This section reports formation energy and lattice parameter b of 10 crystals of space group P1 that contain sulfur, computed with PET-OMat-S in UPET.

| crystal | formation energy (eV/atom) | b (Å) |
|---|---|---|
| Mg2Zn2SeS3 | -1.067 | 7.97 |
| Li6Sb2Se5S | -0.877 | 7.44 |
| Zn3Cd2HgS6 | -0.636 | 6.97 |
| MgZnCd2Te3S | -0.625 | 6.31 |
| AlGaIn2SeS5 | -0.602 | 6.45 |
| Hf2Sn2Te3Se4S | -0.525 | 7.19 |
| InCuSeS | -0.437 | 7.00 |
| ZnCu2SnSe3S | -0.410 | 5.69 |
| Fe4Sb3AsS4 | -0.372 | 5.98 |
| ZnCu2SnTeSe2S | -0.360 | 5.80 |

The highest formation energy in the table belongs to ZnCu2SnTeSe2S (-0.360 eV/atom), the lowest to Mg2Zn2SeS3 (-1.067 eV/atom). The formation energy and the lattice parameter b broadly move in opposite directions: a higher formation energy usually comes with a smaller lattice parameter b. The tendency does not hold for InCuSeS compared with MgZnCd2Te3S. With a higher formation energy (-0.437 eV/atom, against -0.625 eV/atom for MgZnCd2Te3S), InCuSeS has a larger lattice parameter b, 7.00 Å against 6.31 Å.

The results say nothing about whether every crystal listed can be produced. Some of them exist only on paper.